### Data for crystals of space group P4/mmm: effective hole mass and effective electron mass

Listed here are the effective hole mass and effective electron mass of 9 crystals of space group P4/mmm, each value calculated with PBEsol in VASP.

| crystal | hole mass (mₑ) | electron mass (mₑ) |
|---|---|---|
| MgPbF4 | 1.9 | 0.89 |
| LiCuCl2 | 1.8 | 0.33 |
| KScTi2O6 | 1.2 | 0.65 |
| Yb2SO | 0.5 | 0.31 |
| Ba2TeS | 0.4 | 0.36 |
| Mg2TeS | 0.4 | 0.26 |
| CsCd4P3 | 0.2 | 0.25 |
| CsKPb2Cl6 | 0.2 | 0.26 |
| Cs2SnPbI6 | 0.1 | 0.10 |

- Where the effective electron mass is larger, the effective hole mass tends to be larger too.
- One deviation concerns Ba2TeS and Yb2SO: with 0.36 mₑ against 0.31 mₑ, Ba2TeS has the larger effective electron mass, yet its effective hole mass, 0.4 mₑ, is smaller than the 0.5 mₑ of Yb2SO.
- Separating out the 3 crystals that contain caesium gives a mean effective electron mass of 0.20 mₑ for them and 0.47 mₑ for the rest.
- The effective electron mass ranges from 0.10 mₑ for Cs2SnPbI6 to 0.89 mₑ for MgPbF4.